**Summary of gap between filled and empty levels and maximum shift of a host atom for point defects in crystals that contain tungsten**

The following table summarises gap between filled and empty levels and maximum shift of a host atom for 6 point defects in crystals that contain tungsten. The values were computed in tblite 0.8.0 at the GFN1-xTB level.

\begin{tabular}{lrrrr}
\hline
crystal & crystal structure & defect & gap between filled and empty levels (eV) & max. shift of a host atom (Å) \\
\hline
WMoSe4 & P-6m2 & Mo-on-W antisite, +0.75\% biaxial strain in the (0001) plane, cell of 24 atoms & 1.14 & 0.03 \\
WMoS4 & – & Mo-on-W antisite, sheet, cell of 36 atoms & 1.61 & 0.03 \\
WSeS & – & S vacancy, sheet, cell of 35 atoms & 1.36 & 0.16 \\
WSe2 & P6\_3/mmc & Cu interstitial, cell of 25 atoms & 0.00 & 0.35 \\
W3MoSe3S5 & P3m1 & Cu interstitial, cell of 37 atoms & 0.00 & 0.48 \\
WMo3S8 & P-6m2 & Li interstitial, cell of 49 atoms & 0.00 & 1.48 \\
\hline
\end{tabular}

The gap between filled and empty levels and the maximum shift of a host atom tend to move in opposite directions, a larger gap between filled and empty levels usually being accompanied by a smaller maximum shift of a host atom. An exception is seen for the S vacancy in WSeS and the Mo-on-W antisite in WMoSe4: the S vacancy in WSeS has the larger gap between filled and empty levels of the two (1.36 eV against 1.14 eV), yet its maximum shift of a host atom is larger (0.16 Å against 0.03 Å).